Results for scandium vacancies in crystals that contain indium: defect formation energy, outward shift of the neighbours and maximum shift of a host atom

For 8 scandium vacancies in crystals that contain indium, the table gives the defect formation energy, outward shift of the neighbours and maximum shift of a host atom. The values come from calculations with PET-OMat-S, carried out in UPET 0.3.1.

| crystal | crystal structure | defect | defect formation energy (eV) | mean outward shift of neighbours (Å) | max. shift of a host atom (Å) |
|---|---|---|---|---|---|
| ScGaInAs3 | P3m1 | Sc vacancy, cell of 23 atoms | 3.264 | 0.193 | 1.31 |
| Sc2InN3 | Immm | Sc vacancy, cell of 29 atoms | 8.672 | 0.165 | 0.17 |
| Sc3In2N5 | R-3m | Sc vacancy (site 1 of 2), cell of 29 atoms | 8.716 | 0.164 | 0.18 |
| ScIn3N4 | Pm-3m | Sc vacancy, cell of 31 atoms | 7.998 | 0.163 | 0.16 |
| ScInN2 | P4/mmm | Sc vacancy, cell of 31 atoms | 8.232 | 0.152 | 0.15 |
| Sc2AlIn2N5 | Imm2 | Sc vacancy (site 2 of 2), cell of 29 atoms | 8.381 | 0.138 | 0.19 |
| YSc6InN8 | Cmmm | Sc vacancy (site 2 of 2), cell of 31 atoms | 9.125 | 0.137 | 0.14 |
| Sc3In | Cu3Au type | Sc vacancy, cell of 31 atoms | 1.442 | -0.036 | 0.08 |

- Crystals with a larger maximum shift of a host atom tend to have a larger outward shift of the neighbours as well.
- The tendency does not hold for the Sc vacancy in Sc2AlIn2N5 and the Sc vacancy in Sc2InN3. Although the maximum shift of a host atom is larger for the Sc vacancy in Sc2AlIn2N5, at 0.19 Å compared with 0.17 Å, its outward shift of the neighbours of 0.138 Å is smaller than the 0.165 Å of the Sc vacancy in Sc2InN3.
- The outward shift of the neighbours ranges from -0.036 Å for the Sc vacancy in Sc3In to 0.193 Å for the Sc vacancy in ScGaInAs3.

The defects are neutral. Their energies refer to atoms exchanged with the pure elements.